Density of states near the Fermi level, volume per atom and density of crystals that contain copper

Using SIESTA with LDA, we obtained the density of states near the Fermi level, volume per atom and density of 10 crystals that contain copper, listed below.

| crystal | structure | DOS within 0.2 eV of the Fermi level (states/eV per atom) | volume per atom (Å³) | density (g/cm³) |
|---|---|---|---|---|
| CuAuPd2 | P3m1 | 0.715 | 14.07 | 13.971 |
| Cu3Au3Sn2 | Amm2 | 0.260 | 16.00 | 13.216 |
| NiCuRu | P3m1 | 1.099 | 11.60 | 10.654 |
| Cu4Mo | I4/m | 0.833 | 11.75 | 9.896 |
| AlCuRh2 | P4/mmm | 0.985 | 12.53 | 9.819 |
| InCu6Sn | P-6m2 | 0.285 | 13.38 | 9.539 |
| ScHfCu2 | P4/mmm | 1.064 | 15.68 | 9.279 |
| Al2Ni2CuPt | P-4m2 | 0.601 | 14.63 | 8.131 |
| Zn3CuSn2 | Pmm2 | 0.298 | 18.02 | 7.635 |
| CaCuO2 | P4/mmm | 0.173 | 11.15 | 5.048 |

In this table, the density of states near the Fermi level and the volume per atom show no clear relation.